This data set lists the shear modulus and Debye temperature of 19 crystals that contain germanium. All values were calculated with PBEsol in the unnamed plane-wave code.

| crystal | structure | shear modulus (GPa) | elastic Debye temperature (K) |
|---|---|---|---|
| Zr6GeBi2 | P-62m | 54.3 | 296.45 |
| InNi4Ge3 | Im-3m | 23.9 | 233.90 |
| Si7Ge4Pb | Cm | 46.3 | 384.24 |
| ZrTiNi2Ge2 | P-4m2 | 87.8 | 464.78 |
| Ge3Se2S | Immm | 50.3 | 363.54 |
| GeC | P3m1 | 152.3 | 729.26 |
| ZrNiGe | P6_3mc | 90.7 | 448.19 |
| ReGe2 | C2/m | 104.3 | 394.97 |
| BeCu2GeTeSe3 | P1 | 32.9 | 290.64 |
| FeCo2Ge | Heusler | 70.3 | 415.56 |
| BaSrCu2Ge6 | Amm2 | 39.1 | 298.33 |
| Sc2GeO5 | C2/c | 63.4 | 570.00 |
| Ge3C | P-4m2 | 64.8 | 435.21 |
| Ge11Sn | P3m1 | 40.7 | 316.98 |
| SiGe11 | P3m1 | 47.4 | 356.45 |
| Ge7Pb | Pmm2 | 35.9 | 277.39 |
| GeSn2Pb2 | Imm2 | 15.7 | 153.95 |
| ZrNiGe2 | P4/nmm | 78.5 | 419.29 |
| ZrGe2SnO8 | P-1 | 122.8 | 660.06 |

As a rule, though not without exception, a higher Debye temperature is accompanied by a higher shear modulus in this set. Sc2GeO5 and ReGe2 go against this tendency. The Debye temperature of Sc2GeO5 is higher (570.00 K compared with 394.97 K), but its shear modulus, at 63.4 GPa, is lower than the 104.3 GPa of ReGe2. The values of shear modulus span from 15.7 GPa (GeSn2Pb2) up to 152.3 GPa (GeC). Splitting the table, the 3 crystals that contain lead average 32.6 GPa in shear modulus, and the remainder 70.2 GPa.